Each of the 9 crystals of two elements in the table was calculated with r2SCAN in the unnamed code, and the columns give the elastic constant C33, elastic constant C13 and volume per atom that came out.

```
crystal            C33 (GPa)  C13 (GPa)  volume per atom (Å³)
Lu5Sn3 (P6_3/mcm)      125.0         30                 26.14
Hf5Se4 (I4/m)          172.4         74                 21.19
SiC4 (R-3m)            853.8         81                  7.58
TiB (I4_1/amd)         450.6         92                 10.56
In2O3 (R-3c)           226.7        119                 12.75
V2Co (I4/mcm)          390.2        143                 12.39
NbN (I4_1md)           645.3        146                 10.87
TaMo2 (P-3m1)          330.3        202                 16.31
ZrPt8 (I4/mmm)         334.6        213                 15.72
```

In the volume per atom column the two ends are Lu5Sn3 and SiC4: Lu5Sn3 has the largest volume per atom with 26.14 Å³, and SiC4 the smallest volume per atom with 7.58 Å³. Most crystals with a larger volume per atom show a lower elastic constant C33, but this holds as a tendency rather than a rule. An example that breaks the trend is NbN, which has a larger volume per atom than TiB (10.87 Å³ and 10.56 Å³) but an elastic constant C33 that is higher (645.3 GPa and 450.6 GPa).